The table lists the defect formation energy, outward shift of the neighbours and maximum gap near the Fermi level of 17 point defects in crystals that contain gallium. All values were calculated with PBE in the unnamed code.

| crystal | crystal structure | defect | defect formation energy (eV) | mean outward shift of neighbours (Å) | max. gap near the Fermi level (eV) |
|---|---|---|---|---|---|
| Al3GaO6 | R3 | Al vacancy (site 3 of 3), cell of 69 atoms | 11.730 | 0.17 | 4.239 |
| GaF3 | R-3c | Ga vacancy, cell of 31 atoms | 13.710 | −0.02 | 3.943 |
| Al5GaN6 | Cm | Ga-on-Al antisite (site 3 of 5), cell of 36 atoms | 1.889 | 0.05 | 3.446 |
| GaBiO3 | R3c | O vacancy, cell of 29 atoms | 3.738 | −0.05 | 1.773 |
| AlGaCu2S4 | I-4 | Al-on-Ga antisite, cell of 32 atoms | −0.943 | −0.03 | 1.181 |
| AlGaIn2N4 | Pm | In-on-Ga antisite, cell of 32 atoms | 1.327 | 0.16 | 0.774 |
| GaAlP2 | R3m | Ga-on-Al antisite, cell of 28 atoms | 0.134 | 0.00 | 0.740 |
| Ga2AsP | Cm | As vacancy (site 2 of 2), cell of 31 atoms | 3.213 | −0.18 | 0.720 |
| AlGaIn2O6 | P-6m2 | O vacancy (next to 1 Ga and 3 In), cell of 39 atoms | 4.138 | 0.00 | 0.720 |
| AlGa5As6 | R3 | As vacancy (site 4 of 4), cell of 47 atoms | 3.100 | −0.19 | 0.692 |
| Ga3As2P | P3m1 | P-on-As antisite (site 1 of 2), −0.75% biaxial strain in the (0001) plane, cell of 24 atoms | −0.182 | −0.06 | 0.624 |
| Ga2In3As2P3 | Cm | As-on-In antisite (next to 1 As and 3 P), cell of 30 atoms | 1.678 | −0.01 | 0.485 |
| GaInP2 | Pmn2_1 | Ga-on-P antisite (next to 3 Ga and 1 In), −2.25% biaxial strain in the (001) plane, cell of 32 atoms | 2.290 | 0.05 | 0.302 |
| GaIn4As5 | Imm2 | As vacancy (next to 1 Ga and 3 In), cell of 29 atoms | 2.454 | −0.17 | 0.266 |
| Ca4LiGaAs4 | Cm | Ca vacancy (6-fold site), cell of 29 atoms | 4.234 | 0.06 | 0.241 |
| Al2Ga5As6P | R3m | As vacancy (site 1 of 6), cell of 41 atoms | 3.104 | −0.17 | 0.232 |
| GaAlAs2 | P-4m2 | As-on-Ga antisite, cell of 32 atoms | 1.898 | 0.13 | 0.222 |

No clear tendency connects the maximum gap near the Fermi level with the outward shift of the neighbours in these crystals. The largest value of the outward shift of the neighbours is 0.17 Å, for the Al vacancy in Al3GaO6. The smallest is −0.19 Å, for the As vacancy in AlGa5As6. The defects are neutral. Their energies are for atoms exchanged with the pure elements.